Below are the elastic constant C33 and transverse speed of sound for 8 crystals of space group I4/m. I obtained every value from MACE-MPA-0 calculations run in MACE.

| crystal | C33 (GPa) | transverse speed of sound (km/s) |
|---|---|---|
| YSc4N5 | 352.9 | 5.66 |
| BaPt4Si4 | 293.4 | 2.41 |
| Sc4AlN5 | 380.1 | 5.97 |
| Zr5CN4 | 503.0 | 4.61 |
| Sc4GaN5 | 353.6 | 5.25 |
| Sc4InN5 | 349.1 | 5.18 |
| ZnCd4O5 | 187.0 | 2.46 |
| Sr2TiOsS6 | 102.0 | 2.38 |

Broadly, a crystal with a higher transverse speed of sound also has a higher elastic constant C33 in these results. The trend does not hold for YSc4N5 and Zr5CN4. Although the transverse speed of sound of YSc4N5 is higher (5.66 km/s compared with 4.61 km/s), its elastic constant C33 of 352.9 GPa is lower than the 503.0 GPa of Zr5CN4.

Although BaPt4Si4 (2.41 km/s) and Sr2TiOsS6 (2.38 km/s) are nearly equal in transverse speed of sound, they differ clearly in elastic constant C33, with 293.4 GPa and 102.0 GPa respectively. For the series Sc4AlN5 5.97 km/s, Sc4GaN5 5.25 km/s, Sc4InN5 5.18 km/s, in which a single element moves down its group, each step gives a smaller value of transverse speed of sound. Sc4AlN5 comes out with the highest transverse speed of sound in the table, 5.97 km/s, while the lowest transverse speed of sound, 2.38 km/s, belongs to Sr2TiOsS6.